Crystals that contain titanium compared by band gaps

We calculated the band gaps of 12 crystals that contain titanium with vdW-DF-cx, running the calculations in Quantum ESPRESSO 7.5. The table gathers the results. Before these calculations, the crystal structures had been relaxed with a different method, PBEsol. Unlike the other values, the mean atomic mass is simply worked out from the formula of each crystal.

```
crystal        structure  mean atomic mass (u)  band gap (eV)
Ti2Pt2SiGe         P-4m2                 97.77           0.89
TiPtSi      half-Heusler                 90.34           0.91
ZrTi9Ge6            Amm2                 59.86           0.00
Hf2Ti2VN5         I4/mmm                 57.37           0.00
Ba2TiSnO6         P4/mmm                 53.72           1.92
MgTiSb2S6             R3                 50.81           0.73
Ti2SiGe             C2/m                 49.11           0.00
Zr2HfTiO8            P-1                 44.73           2.55
SrCa2Ti3O9          Amm2                 30.36           2.15
TiO2               Fd-3m                 26.62           3.37
MgTiO3              R-3c                 24.03           2.45
TiSiO4             F-43m                 23.32           4.18
```

If we take only the crystals that contain oxygen, there are 6 of them, and their mean band gap is 2.77 eV. The remaining ones come to 0.42 eV. In this table, band gap and mean atomic mass tend to pull against each other, with a larger band gap in most cases pairing with a lower mean atomic mass. TiPtSi and Ti2SiGe run against this tendency. TiPtSi has the larger band gap of the two (0.91 eV and 0.00 eV), while its mean atomic mass is higher (90.34 u and 49.11 u).